This table holds band gap, ionisation energy and electron affinity of 17 films that contain oxygen, each computed with HSE06@PBE using GPAW. Relaxation was done separately, with r2SCAN, ahead of these calculations.

| crystal | crystal structure | film | band gap (eV) | ionisation energy (eV) | electron affinity (eV) |
|---|---|---|---|---|---|
| RbO(100) | Immm | 10.4 Å | 2.4 | 3.371 | 0.929 |
| BaO(001) | rock salt | 13.7 Å | 3.3 | 4.266 | 0.921 |
| BaO2(001) | I4/mmm | 13.5 Å | 4.1 | 5.725 | 1.674 |
| MgSiO3(0001) | R-3 | 4.6 Å | 4.7 | 5.735 | 1.062 |
| MgO(001) | rock salt | 4.2 Å | 4.9 | 6.532 | 1.600 |
| NaNO2(110) | Imm2 | 15.2 Å | 4.4 | 6.993 | 2.634 |
| Li2SiO3(110) | Cmc2_1 | 14.0 Å | 5.8 | 7.037 | 1.193 |
| ZnO(10-10) | wurtzite | 8.4 Å | 2.7 | 7.238 | 4.570 |
| NaCNO(11-20) | R3m | 6.9 Å | 5.9 | 7.253 | 1.342 |
| NaSbO3(100) | Pnma | 5.5 Å | 3.0 | 7.424 | 4.452 |
| Si2N2O(010) | Cmc2_1 | 8.3 Å | 4.5 | 7.446 | 2.942 |
| NbAlO4(001) | C2/m | 6.2 Å | 5.7 | 8.089 | 2.366 |
| ZrO2(001) | P2_1/c | 7.8 Å | 5.8 | 8.346 | 2.578 |
| SrWO4(001) | I4_1/a | 11.8 Å | 6.2 | 8.392 | 2.205 |
| YAsO4(001) | I4_1/a | 5.6 Å | 5.8 | 8.711 | 2.902 |
| GeO2(001) | P4_12_12 | 10.8 Å | 4.1 | 9.387 | 5.262 |
| SiO2(100) | rutile | 10.5 Å | 6.7 | 9.957 | 3.214 |

The electron affinity spans 0.921 eV (BaO(001)) to 5.262 eV (GeO2(001)). Crystals with a higher ionisation energy mostly have a larger electron affinity. Not every pair follows this. For SrWO4(001) the ionisation energy is 8.392 eV, for ZnO(10-10) it is 7.238 eV, yet the electron affinity of SrWO4(001), at 2.205 eV, is smaller than the 4.570 eV of ZnO(10-10). ZnO(10-10) and NaCNO(11-20) have nearly the same ionisation energy (7.238 eV and 7.253 eV), but their electron affinity differs clearly: 4.570 eV against 1.342 eV.